Listed in this table are 10 films with (111) faces, together with their work function and density of states near the Fermi level. All values were calculated with PBEsol using VASP 6.6.1.

| crystal | crystal structure | film | work function (eV) | DOS within 0.2 eV of the Fermi level (states/eV per atom) |
|---|---|---|---|---|
| Ni2Au(111) | – | 7 Å, Ni at the surface | 4.867 | 2.17 |
| Nb(111) | bcc | 12.3 Å | 3.887 | 1.11 |
| NiMo3(111) | Cu3Au type | 4.4 Å | 4.637 | 1.10 |
| ThPb3(111) | – | 11 Å, Pb at the surface | 3.732 | 0.81 |
| LaTl3(111) | Cu3Au type | 5.5 Å | 3.418 | 0.67 |
| NiSi2(111) | fluorite | 6.2 Å | 4.567 | 0.44 |
| Li4Zn3Cd(111) | – | 14 Å, Cd at the surface | 3.923 | 0.42 |
| Al3Rh(111) | Cu3Au type | 4.4 Å | 4.743 | 0.36 |
| La3H4N2(111) | – | 10 Å, N at the surface | 4.095 | 0.35 |
| Mg4Ge3Sn2(111) | – | 11 Å, Sn at the surface | 3.962 | 0.19 |

The work function ranges from 3.418 eV for LaTl3(111) to 4.867 eV for Ni2Au(111). Within this set of crystals, the density of states near the Fermi level shows no evident dependence on the work function. The mean work function is 4.690 eV for the 3 crystals that contain nickel, as against 3.966 eV for the rest of the table.